**Crystals that contain lanthanum: effective hole mass and band gap**

Below are calculated effective hole mass and band gap for 9 crystals that contain lanthanum. Method: PBE, program: CP2K 2026.2. Before these calculations, the structures had been relaxed with PBEsol. Mean atomic mass is listed for reference. It follows from the formula.

```
crystal             mean atomic mass (u)  hole mass (mₑ)  band gap (eV)
LaScZnO4 (I4mm)                       45           0.697           0.44
LaTaS2O2 (R-3m)                       69           0.881           0.45
LaScAl2O6 (Fm-3m)                     33           0.702           1.76
La2YNbO7 (Ama2)                       52           1.616           2.96
LaY3Al4O12 (Im-3m)                    35           0.769           2.99
La4HfTi3O14 (R-3m)                    50           0.675           3.00
La3Y3TaNbO14 (P1)                     54           1.888           3.18
LaLuAl2O6 (Fm-3m)                     46           0.775           3.22
LaLu3O6 (P3m1)                        76           1.256           3.95
```

Of all the crystals here, La4HfTi3O14 has the smallest effective hole mass, 0.675 mₑ, and La3Y3TaNbO14 the largest, 1.888 mₑ. As a rule, though with exceptions, the effective hole mass is larger where the mean atomic mass is higher. La4HfTi3O14 and LaY3Al4O12 go against this. La4HfTi3O14 has the higher mean atomic mass of the two (50 u against 35 u), yet its effective hole mass is smaller: 0.675 mₑ against 0.769 mₑ. The 3 crystals that contain yttrium have a mean effective hole mass of 1.424 mₑ, the others one of 0.831 mₑ. Band gaps from PBE are usually smaller than measured ones.